## Table of mean nearest-neighbour distances for crystals of space group Pm that contain germanium

Scope: 8 crystals of space group Pm that contain germanium. Quantities: mean nearest-neighbour distances. Method: PBE, run in VASP. The mean atomic mass is given for reference. It comes from the formula, not from the calculations.

| crystal | mean atomic mass (u) | mean nearest-neighbour distance (Å) |
|---|---|---|
| Ge4Sn2Te4SeS | 95.8 | 2.82 |
| Pt4SiGe3 | 128.3 | 2.45 |
| Ni2PdPtGe4 | 88.7 | 2.45 |
| CoPt3Si3Ge | 100.1 | 2.40 |
| CoPd3Si3Ge | 66.9 | 2.40 |
| CoNi3Si3Ge | 49.0 | 2.30 |
| Ni8Si7Ge | 46.2 | 2.30 |
| Si5GeP8 | 32.9 | 2.25 |

- The mean nearest-neighbour distance is largest for Ge4Sn2Te4SeS, at 2.82 Å, and smallest for Si5GeP8, at 2.25 Å.
- Crystals with a higher mean atomic mass mostly have a larger mean nearest-neighbour distance as well.
- Compare CoPt3Si3Ge and Ni2PdPtGe4. The mean atomic mass is 100.1 u for CoPt3Si3Ge and 88.7 u for Ni2PdPtGe4, and the mean nearest-neighbour distance is 2.40 Å for CoPt3Si3Ge and 2.45 Å for Ni2PdPtGe4. The crystal with the higher mean atomic mass thus has the smaller mean nearest-neighbour distance, against the tendency.